Computed volume per atom and density across crystals that contain indium

This table brings together the volume per atom and density of 16 crystals that contain indium. The numbers come from calculations with PBE in VASP.

| crystal | structure | volume per atom (Å³) | density (g/cm³) |
|---|---|---|---|
| InSe3 | Cu3Au type | 22.68 | 6.438 |
| InP | I4mm | 22.86 | 5.295 |
| In2S | P4/mmm | 25.63 | 5.652 |
| GaInO | P6/mmm | 28.87 | 3.845 |
| AlGa2InB4P8 | C2 | 16.73 | 3.550 |
| GaInO2 | C2 | 13.26 | 6.779 |
| Sc4InSb | P4/mmm | 26.62 | 4.329 |
| In3WTe | Pm-3m | 31.43 | 6.931 |
| GaIn2P3 | I4/mmm | 20.05 | 5.415 |
| In4H3 | P-43m | 19.07 | 5.751 |
| InReS4 | P-6m2 | 22.31 | 5.325 |
| InAs | I-4m2 | 29.58 | 5.326 |
| In6O | R-3 | 24.39 | 6.857 |
| Ga3In2As3 | P3m1 | 26.04 | 5.289 |
| InSb | WC type | 29.83 | 6.585 |
| InCd2 | I4/mmm | 25.01 | 7.516 |

Across this set, knowing the volume per atom of a crystal says little about its density. Mean atomic mass in u, divided by volume per atom in Å³ and multiplied by 1.6605, gives the density in g/cm³.